The table below lists the volume per atom and elastic constant C11 of 15 crystals that contain oxygen, as calculated with MACE-MPA-0+D3(BJ) in MACE. Mean atomic masses are fixed by the chemical formula and therefore require no calculation.

| crystal | volume per atom (Å³) | mean atomic mass (u) | C11 (GPa) |
|---|---|---|---|
| Si3As2O9 (P6_3/m) | 13.82 | 27.0 | 111 |
| SiGeO4 (I-4) | 15.42 | 27.5 | 67 |
| LiNbO3 (R3c) | 10.81 | 29.6 | 186 |
| LaGaB2O6 (R3) | 11.78 | 32.6 | 186 |
| NaLaTi2O6 (P4/mmm) | 11.74 | 35.4 | 350 |
| LaYAl2O6 (P4/mmm) | 10.47 | 37.8 | 349 |
| Li2MgTa2O7 (I4/mmm) | 11.76 | 42.7 | 345 |
| Ga2CdO4 (spinel) | 11.64 | 45.1 | 192 |
| Ce2SnO6 (P-3m1) | 12.64 | 55.0 | 264 |
| RbLiTa2O6 (Fm-3m) | 12.78 | 55.0 | 407 |
| LaTaSn2O6 (R-3) | 15.52 | 65.3 | 121 |
| ScBi3O6 (R3) | 15.24 | 76.8 | 163 |
| NaLaAu4O8 (I-4) | 13.74 | 77.0 | 111 |
| ScBiTeO2 (I4mm) | 17.92 | 82.7 | 155 |
| LaIO (P4/nmm) | 25.35 | 93.9 | 114 |

As a rule, those crystals whose elastic constant C11 is higher have a volume per atom that is smaller. Not every crystal fits. RbLiTa2O6 has a higher elastic constant C11 than LiNbO3 (407 GPa against 186 GPa), but a larger volume per atom (12.78 Å³ against 10.81 Å³). The same irregularity appears in the comparison of ScBiTeO2 with Si3As2O9, where ScBiTeO2 combines the higher elastic constant C11 (155 GPa, against 111 GPa) with a volume per atom that is larger (17.92 Å³, against 13.82 Å³). Averaged over the 3 crystals that contain lithium, the elastic constant C11 is 313 GPa. For the remaining crystals the average is 182 GPa.